### The density of states near the Fermi level and work function of films with (11-20) faces as calculated

The density of states near the Fermi level and work function shown in the table for 12 films with (11-20) faces are not measured but computed, using PBEsol as implemented in VASP 6.6.1.

```
crystal	crystal structure	film	DOS within 0.2 eV of the Fermi level (states/eV per atom)	work function (eV)
ZrTiVN3(11-20)	P3m1	9.1 Å	0.51	3.1
BaSi2(11-20)	P6/mmm	6.1 Å	0.47	3.2
BaGa4Sn(11-20)	P3m1	9.5 Å	0.43	3.3
LaCu2(11-20)	P6/mmm	8.5 Å	0.85	3.5
SrAl2(11-20)	P6/mmm	11.6 Å	0.81	3.7
ZrMoN2(11-20)	P-6m2	7.4 Å	0.71	3.8
VMoN2(11-20)	P-6m2	7.1 Å	0.61	4.3
Zr3Hf2B10(11-20)	–	8 Å, Hf at the surface	0.45	4.3
HfTi2(11-20)	P-6m2	9.3 Å	1.56	4.4
Nb2Al(11-20)	P6_3/mmc	7.0 Å	0.94	4.6
SiGeC(11-20)	P3m1	8.2 Å	0.26	4.6
Al5Sb2As3(11-20)	–	9 Å, Sb at the surface	0.27	4.9
```

Of all the crystals in the table, Al5Sb2As3(11-20) has the largest work function, at 4.9 eV, whereas ZrTiVN3(11-20) has the smallest work function, at 3.1 eV. The work function does not appear to follow the density of states near the Fermi level in any clear way for these crystals.